For 10 crystals of three elements I calculated net spin moments per atom with HSE06. The runs were done in the unnamed plane-wave code, and the results are in the table. Geometries come from an earlier relaxation with PBEsol. The mean atomic mass is not a calculated result. It follows directly from the formula.

```
crystal   structure  mean atomic mass (u)  net moment per atom (μB)
Nd2CuO4      I4/mmm                 59.43                     0.808
CrPt2W5       P-4m2                170.17                     0.392
Ti3NbO8        Cmmm                 30.37                     0.083
CoIr2Ru          Cm                136.11                     0.797
Nd2CoO4      I4/mmm                 58.77                     1.286
Cr3Pt2W3        R32                137.21                     0.755
Mn3Ni2Pt       Pmma                 79.55                     2.337
Gd2CuO4      I4/mmm                 63.15                     2.143
Cd5CuO6        P31m                 60.13                     0.083
Fe3Ni2Pt       Pmma                 80.00                     1.842
```

Mean atomic mass and net spin moment per atom show no clear relation in this table.